I calculated the bulk modulus, maximum zone-centre phonon frequency without LO shift and shear modulus of 7 crystals of three elements with PBE, using VASP 6.6.1, and the values are collected below.

```
crystal	bulk modulus (GPa)	max. phonon at Γ, no LO shift (cm⁻¹)	shear modulus (GPa)
Sc5GaN6 (C2/m)	197	635.5	136.02
Mg4CdO5 (Immm)	145	594.1	90.36
CoNiSi4 (P4/mmm)	166	409.9	74.33
Ni3Si2Ge (Pmmn)	158	372.5	56.85
In6AsP5 (C222)	57	314.3	30.25
TiPtGe (half-Heusler)	152	235.5	59.23
Pb4SeS3 (Pm-3m)	51	102.5	28.75
```

In general, where the shear modulus is higher, the maximum zone-centre phonon frequency without LO shift tends to be higher too. This does not hold for TiPtGe and Ni3Si2Ge. With 59.23 GPa against 56.85 GPa, TiPtGe has the higher shear modulus, yet its maximum zone-centre phonon frequency without LO shift is lower: 235.5 cm⁻¹ against 372.5 cm⁻¹. The shear modulus ranges from 28.75 GPa for Pb4SeS3 to 136.02 GPa for Sc5GaN6.